## Computed formation energy and mean nearest-neighbour distance of crystals that contain lead

For 8 crystals that contain lead, the formation energy and mean nearest-neighbour distance were calculated with PBEsol in SIESTA and collected in the table below.

```
crystal,structure,formation energy (eV/atom),mean nearest-neighbour distance (Å)
SnPbO3,cubic perovskite,-1.36,2.22
AgPbN,P6_3mc,0.61,2.40
Si9Pb,C2,0.28,2.52
Li2CdPb,P-6m2,0.06,2.66
LaPt2GePb,Pmm2,-0.66,2.72
AuSn2Pb2,Aea2,-0.05,2.91
Sn2PbTe3,P-3m1,-0.34,3.18
Ca3La3Pb2,R-3m,-0.39,3.51
```

The mean nearest-neighbour distance ranged from 2.22 Å for SnPbO3 to 3.51 Å for Ca3La3Pb2. Knowing the formation energy of a crystal here gave no clear indication of its mean nearest-neighbour distance.